For 10 crystals that contain yttrium, the formation energy and shear modulus were calculated with PBEsol, using VASP. The results are given in the following table.

| crystal | structure | formation energy (eV/atom) | shear modulus (GPa) |
|---|---|---|---|
| LaYAl2O6 | P4/mmm | -3.392 | 142.0 |
| YAl2InO6 | P-3m1 | -2.857 | 88.1 |
| YP | rock salt | -1.678 | 61.7 |
| YAgSb2 | P4/nmm | -0.677 | 38.2 |
| YAlN2 | P-4m2 | -1.316 | 38.0 |
| YRh | CsCl type | -0.803 | 37.3 |
| YTiGa | P4/nmm | -0.440 | 36.8 |
| YIn3 | Cu3Au type | -0.492 | 30.4 |
| YCu2Pb | Heusler | -0.214 | 29.9 |
| K3La2YTe6 | C2/m | -1.426 | 16.2 |

Among these crystals, LaYAl2O6 had the lowest formation energy (-3.392 eV/atom) and YCu2Pb the highest (-0.214 eV/atom). The shear modulus and the formation energy tended to move in opposite directions: where the shear modulus was higher, the formation energy was usually lower.

This did not hold for YAgSb2 and K3La2YTe6. The shear modulus of YAgSb2, 38.2 GPa, exceeded that of K3La2YTe6, 16.2 GPa, but the formation energy of YAgSb2 was higher, at -0.677 eV/atom against -1.426 eV/atom. A mean formation energy of -2.522 eV/atom was found for the 3 crystals that contain aluminium, and one of -0.819 eV/atom for the rest.